# How point defects in crystals that contain gallium differ in maximum atomic spin moment, maximum gap near the Fermi level and change in volume per atom

For 10 point defects in crystals that contain gallium, the maximum atomic spin moment, maximum gap near the Fermi level and change in volume per atom shown below come from calculations with r2SCAN, run in the unnamed plane-wave code.

```json
[
  {"crystal": "MnGa2Se4", "crystal structure": "I-4", "defect": "25% Ge", "max. spin moment of an atom (μB)": 4.36, "max. gap near the Fermi level (eV)": 0.224, "change in volume (%)": 1.1},
  {"crystal": "GaSb", "crystal structure": "zinc blende", "defect": "3.7% Ta", "max. spin moment of an atom (μB)": 1.20, "max. gap near the Fermi level (eV)": 0.243, "change in volume (%)": 0.6},
  {"crystal": "Ti2GaPt2Sb", "crystal structure": "I-42d", "defect": "V-doped, cell of 24 atoms", "max. spin moment of an atom (μB)": 1.58, "max. gap near the Fermi level (eV)": 0.328, "change in volume (%)": -0.2},
  {"crystal": "GaP", "crystal structure": "zinc blende", "defect": "6.25% Se", "max. spin moment of an atom (μB)": 0.31, "max. gap near the Fermi level (eV)": 0.509, "change in volume (%)": 1.8},
  {"crystal": "Ga2TeSe2", "crystal structure": "I4_1md", "defect": "Ge-doped, cell of 40 atoms", "max. spin moment of an atom (μB)": 0.21, "max. gap near the Fermi level (eV)": 0.760, "change in volume (%)": 0.4},
  {"crystal": "Ga2O3", "crystal structure": "C2/m", "defect": "12.5% Ni", "max. spin moment of an atom (μB)": 0.89, "max. gap near the Fermi level (eV)": 0.783, "change in volume (%)": -0.9},
  {"crystal": "Al2GaAsP2", "crystal structure": "I-4m2", "defect": "10% Pb", "max. spin moment of an atom (μB)": 0.14, "max. gap near the Fermi level (eV)": 1.143, "change in volume (%)": 2.8},
  {"crystal": "ScGaIn2O6", "crystal structure": "R3", "defect": "Pb-doped, cell of 40 atoms", "max. spin moment of an atom (μB)": 0.13, "max. gap near the Fermi level (eV)": 1.551, "change in volume (%)": 3.4},
  {"crystal": "AlGa3O6", "crystal structure": "R3", "defect": "Hg-doped, cell of 40 atoms", "max. spin moment of an atom (μB)": 0.18, "max. gap near the Fermi level (eV)": 2.841, "change in volume (%)": 2.7},
  {"crystal": "LuAlGa2O6", "crystal structure": "R3", "defect": "Mg-doped, cell of 40 atoms", "max. spin moment of an atom (μB)": 0.08, "max. gap near the Fermi level (eV)": 4.134, "change in volume (%)": 1.8}
]
```

As a rule, the maximum gap near the Fermi level falls as the maximum atomic spin moment rises in this table. V-doped Ti2GaPt2Sb and GaSb with 3.7% Ta go against this tendency. V-doped Ti2GaPt2Sb has the larger maximum atomic spin moment (1.58 μB against 1.20 μB), yet its maximum gap near the Fermi level is larger than that of GaSb with 3.7% Ta: 0.328 eV compared with 0.243 eV. Mg-doped LuAlGa2O6 tops the list for maximum gap near the Fermi level with 4.134 eV, while MnGa2Se4 with 25% Ge comes last with 0.224 eV.